The table lists the bulk modulus, minimum optical phonon frequency, elastic constant C44 and Young's modulus of 12 crystals of space group P4/nmm, all calculated with PET-OMAD-S in UPET.

```
crystal	bulk modulus (GPa)	min. optical phonon at Γ (cm⁻¹)	C44 (GPa)	Young's modulus (GPa)
RbCdSb	20	37.9	9	28.90
LiBe2GeSn	64	59.3	16	58.89
TaNb	161	97.1	20	63.82
YCuAs2	94	47.9	29	109.33
LiBe2SiGe	74	87.0	37	109.33
AgMo	164	84.2	47	129.09
ScCuAs2	99	86.5	56	137.30
HfGeTe	98	78.7	69	143.23
ZrSiSe	109	109.1	78	177.02
ZrSiS	131	129.7	79	208.24
ZrSiO	176	148.4	96	273.68
VRuN	297	83.2	120	390.54
```

Crystals with a higher elastic constant C44 tend to have a higher Young's modulus as well. The series ZrSiO 96 GPa, ZrSiS 79 GPa, ZrSiSe 78 GPa changes only one element, each time for the next one down the group, and the elastic constant C44 drops with every step.